A look at change in volume per atom and distance to the site's neighbours in point defects in crystals that contain cadmium

For 15 point defects in crystals that contain cadmium, we calculated the change in volume per atom and distance to the site's neighbours with MACE-MPA-0+D3(BJ), using MACE 0.3.16, and gathered the results in the table.

| crystal | crystal structure | defect | change in volume (%) | mean distance to neighbours (Å) |
|---|---|---|---|---|
| Zn2In2CdO6 | R3m | 16.7% Ga | -0.3 | 1.91 |
| ZnCdO2 | P3m1 | 11.1% Mg | -0.1 | 2.01 |
| Cd2HgS3 | I-4m2 | Al-doped, cell of 30 atoms | -2.2 | 2.28 |
| BeCdSeS | R3m | Sb-doped, cell of 28 atoms | 2.1 | 2.36 |
| CdGeAs2 | I-42d | Si-doped, cell of 32 atoms | -0.8 | 2.37 |
| ZnCdSeS | P3m1 | P-doped, cell of 36 atoms | 0.1 | 2.41 |
| Al4CdP4Se | R3m | S-doped, cell of 40 atoms | -0.6 | 2.50 |
| CdSnP2 | I-42d | Sb-doped, cell of 32 atoms | 0.1 | 2.54 |
| ZnCdTe2 | R3m | 25% Al | -3.2 | 2.67 |
| Cd8Te5Se3 | Pm | 6.25% In | 0.3 | 2.74 |
| Cd2Hg2I5Cl3 | Pmm2 | Au-doped, cell of 24 atoms | -2.5 | 2.75 |
| CdHg2Te3 | C2 | 16.7% Bi | -0.3 | 2.81 |
| Cd4Te3Se | P-43m | Cl-doped, cell of 32 atoms | -1.1 | 2.83 |
| CdS | zinc blende | 3.7% I | 1.3 | 2.96 |
| Cd5TeSeS3 | R3m | I-doped, cell of 40 atoms | 0.1 | 3.00 |

No crystal in the table exceeds the change in volume per atom of Sb-doped BeCdSeS, at 2.1 %, and none falls below that of ZnCdTe2 with 25% Al, at -3.2 %. In this table, distance to the site's neighbours and change in volume per atom show no clear connection.

On average, the change in volume per atom is -1.7 % for the 3 crystals that contain mercury and -0.2 % for the others. With 2.36 Å and 2.37 Å, Sb-doped BeCdSeS and Si-doped CdGeAs2 are almost twins in distance to the site's neighbours. Their change in volume per atom is another matter: 2.1 % for Sb-doped BeCdSeS, -0.8 % for Si-doped CdGeAs2.